## Table of mean nearest-neighbour distance, bulk modulus and elastic constant C13 across crystals of space group P4/mmm

For 15 crystals of space group P4/mmm we calculated the mean nearest-neighbour distance, bulk modulus and elastic constant C13 with PET-MAD-S 1.6, using UPET 0.3.1. The results are collected in the table below.

```
crystal     mean nearest-neighbour distance (Å)  bulk modulus (GPa)  C13 (GPa)
HgGeTeS                                    2.87                  61         29
Ti3Cu2W                                    2.67                 135        118
HfWCN                                      2.21                 268         93
RbLiAu2                                    2.97                  29         21
TaWGe4                                     2.72                 154         74
PtPb3TeSe3                                 2.96                  53         14
GaBiN2                                     2.37                 158        105
MgPbS2                                     2.84                  65         29
Rb2SnPbI6                                  3.37                  16          5
TaAl6W                                     2.69                 137         53
Rb2CaZnF6                                  2.25                  63         35
LiAgCl2                                    2.71                  42         31
Cs2NaBiF6                                  2.40                  36         15
CsKF2                                      2.86                  25         10
Sc2PBrCl2                                  2.56                  66         13
```

The table shows a positive tendency between bulk modulus and elastic constant C13. A higher bulk modulus mostly comes with a higher elastic constant C13. When Sc2PBrCl2 and LiAgCl2 are compared, the tendency is reversed: Sc2PBrCl2 has the higher bulk modulus, 66 GPa against 42 GPa, yet its elastic constant C13 is lower, 13 GPa against 31 GPa. Compare Ti3Cu2W (bulk modulus 135 GPa) with TaAl6W (bulk modulus 137 GPa). The bulk modulus is nearly the same, yet the elastic constant C13 is 118 GPa in one case and 53 GPa in the other. The highest bulk modulus in the table belongs to HfWCN, and the lowest bulk modulus belongs to Rb2SnPbI6. The mean bulk modulus is 174 GPa among the 4 crystals that contain tungsten and 56 GPa among those that do not.